Here we compare 9 films with (11-20) faces in terms of their ionisation energy and electron affinity. The values were computed with SCAN, using VASP. The geometries used here come from an earlier relaxation with PBEsol.

```
crystal            crystal structure    film  ionisation energy (eV)  electron affinity (eV)
CdHgSeS(11-20)                   R3m   8.5 Å                   5.844                   4.553
Hg2SeS(11-20)                   P3m1   8.5 Å                   5.729                   4.681
GeSn2Te2Se(11-20)               P3m1   6.4 Å                   4.640                   4.233
CsVBr3(11-20)               P6_3/mmc   7.5 Å                   3.864                   2.126
Zn4CdSe5(11-20)                  R3m   4.0 Å                   6.019                   3.382
CdTe(11-20)                 wurtzite  13.8 Å                   5.531                   3.843
Mg2AsCl(11-20)                   R3m  10.9 Å                   4.659                   3.497
Sc3AlN4(11-20)                  R-3m   4.7 Å                   3.407                   3.347
MgPbO3(11-20)                    R3c  10.8 Å                   7.275                   6.180
```

On the whole, the ionisation energy is higher in crystals whose electron affinity is larger, although not in every case. A counterexample is provided by GeSn2Te2Se(11-20) and Zn4CdSe5(11-20). With an electron affinity of 4.233 eV, GeSn2Te2Se(11-20) lies above Zn4CdSe5(11-20) at 3.382 eV, but its ionisation energy, at 4.640 eV, is lower than the 6.019 eV found for Zn4CdSe5(11-20). With an electron affinity of 3.382 eV for Zn4CdSe5(11-20) and 3.347 eV for Sc3AlN4(11-20), the two crystals are close in this respect, but their ionisation energy values of 6.019 eV and 3.407 eV are clearly apart.